# Table of band gaps for crystals of four elements

I ran PBEsol calculations in ABINIT 10.8.3 on 13 crystals of four elements to get their band gaps. The table gives the results. The crystal structures were relaxed beforehand with PBE, not with the method used here. Mean atomic masses follow from the formulas and are given here only for comparison.

| crystal | structure | band gap (eV) | mean atomic mass (u) |
|---|---|---|---|
| Sr2CaMgF8 | I4/mmm | 6.0 | 33 |
| BaSrHf2O6 | P4/mmm | 3.5 | 68 |
| Zr2HfTiO8 | P-42m | 3.3 | 45 |
| HfTiPb2O6 | Amm2 | 2.7 | 74 |
| Cs2InTlCl6 | Fm-3m | 2.4 | 80 |
| LaNbSi2O8 | I-4m2 | 2.3 | 35 |
| Sr3HfTi2O9 | P4/mmm | 1.8 | 45 |
| Ag4SiCO6 | C2 | 0.6 | 47 |
| YSc6InN8 | Cmmm | 0.4 | 37 |
| K2Na2PBr | P4mm | 0.2 | 39 |
| Ga2In3SbN6 | P3m1 | 0.0 | 57 |
| TaNb2VC2 | Cm | 0.0 | 74 |
| GaBSbAs | P3m1 | 0.0 | 69 |

The mean atomic mass hardly differs between BaSrHf2O6 (68 u) and GaBSbAs (69 u), while the band gap does, 3.5 eV against 0.0 eV. I see no clear relation between the mean atomic mass and the band gap in this table. For the 3 entries that contain strontium, the mean band gap comes to 3.8 eV, compared with 1.2 eV for all others.